Films that contain arsenic: surface energy, mean nearest-neighbour distance, electron affinity and band gap

Below are the surface energy, mean nearest-neighbour distance, electron affinity and band gap of 12 films that contain arsenic. All values were calculated with PBE using GPAW.

```
crystal            crystal structure    film  surface energy (J/m²)  mean nearest-neighbour distance (Å)  electron affinity (eV)  band gap (eV)
Ga3As2P(11-20)                  P3m1   5.9 Å                    0.6                               2.4349                     4.7          0.430
AlGa2As3(100)                   Imm2   4.1 Å                    0.5                               2.4304                     3.6          1.738
Ga2InAs3(010)                   Imm2  18.7 Å                    0.5                               2.5156                     4.4          0.471
GaAs(11-20)                 wurtzite  10.2 Å                    0.5                               2.4742                     4.0          1.128
Al3As2P(11-20)                  P3m1   9.9 Å                    0.8                               2.4106                     4.6          0.873
Na3AsSe4(100)                P-42_1c  18.6 Å                    0.2                               2.6009                     4.8          0.712
Ga2InBiAs2(11-20)               P3m1   4.3 Å                    0.2                               2.5473                     3.7          1.233
AlAs(10-10)                 wurtzite  14.0 Å                    0.6                               2.4531                     3.8          1.485
Ga2InSbAs2(11-20)               P3m1   8.6 Å                    0.4                               2.5484                     3.9          0.837
ZnGeAsP(11-20)                   R3m   8.0 Å                    0.4                               2.3831                     4.7          0.266
Al4GaAs5(100)                   Imm2   4.1 Å                    0.6                               2.4194                     3.6          1.910
Al2GaIn2As5(010)                  Cm   8.4 Å                    0.5                               2.5067                     3.9          1.216
```

As a rough rule here, the larger the band gap, the smaller the electron affinity. The trend does not hold for GaAs(11-20) compared with Ga2InSbAs2(11-20). With 1.128 eV against 0.837 eV, GaAs(11-20) has the larger band gap, but its electron affinity of 4.0 eV is larger than that of Ga2InSbAs2(11-20), which is 3.9 eV. The band gap ranges from 0.266 eV for ZnGeAsP(11-20) up to 1.910 eV for Al4GaAs5(100).